# Calculated densities of states near the Fermi level of crystals that contain lanthanum

The following table gathers 7 crystals that contain lanthanum, together with their densities of states near the Fermi level as calculated at the LDA level in FLEUR. All calculations start from structures that were relaxed with PBEsol in a previous step. The column with the mean atomic mass is derived from the formula and does not come from the calculations.

```
crystal      structure  mean atomic mass (u)  DOS within 0.2 eV of the Fermi level (states/eV per atom)
LaNi2      cubic Laves                    85                                                      0.586
KLaZrNbO6        F-43m                    46                                                      0.255
KLaHfNbO6        F-43m                    55                                                      0.262
LaInRh2Sb         I4mm                   116                                                      0.715
LaTi2S4I        P4/mmm                    61                                                      0.576
La6ZnInC2       P4/mmm                   104                                                      1.032
LaZnNi           P-62m                    88                                                      0.719
```

The density of states near the Fermi level is highest for La6ZnInC2, at 1.032 states/eV per atom, and lowest for KLaZrNbO6, at 0.255 states/eV per atom. As a rule, though not without exceptions, the crystals whose mean atomic mass is higher are also those whose density of states near the Fermi level is higher. Contrary to this tendency, LaInRh2Sb has a higher mean atomic mass than La6ZnInC2 (116 u against 104 u), while its density of states near the Fermi level is lower (0.715 states/eV per atom against 1.032 states/eV per atom).